**Results for crystals that contain sulfur: band gaps**

This table collects calculated values of band gaps for 10 crystals that contain sulfur. The calculations used PBE+D3 as implemented in GPAW 26.7.0. The crystal structures had been relaxed beforehand with a different method, LDA. The formula alone fixes the mean atomic mass listed in the table.

```
crystal,mean atomic mass (u),band gap (eV)
Zn3SeS2 (Cc),56.54,2.09
Mg3SeS2 (P-3m1),36.00,2.07
Li2In2Se3S (C2),64.06,1.85
Mg2Cd2SeS3 (Pmm2),56.07,1.80
Be2Cd2SeS3 (Pmm2),52.25,1.63
Zn2Cd2SeS3 (Pmm2),66.34,1.29
Zn5CdSe3S3 (Cm),64.37,1.26
In2Au2Se3S (C2),111.57,0.84
Zn5CdTeSe3S2 (Cm),72.33,0.83
InCuSeS (I2_12_12_1),72.35,0.00
```

On the whole, the crystals with the higher mean atomic mass are those with the smaller band gap. Compare Zn3SeS2 with Be2Cd2SeS3. The mean atomic mass is 56.54 u for Zn3SeS2 and 52.25 u for Be2Cd2SeS3. The band gap, however, is 2.09 eV for Zn3SeS2 and 1.63 eV for Be2Cd2SeS3, so it is larger for Zn3SeS2. For the 3 crystals that contain indium, the mean band gap is 0.90 eV. It is 1.57 eV for all other crystals.

A calculation of this kind does not prove that a crystal can be made. Some of the crystals here exist only on paper.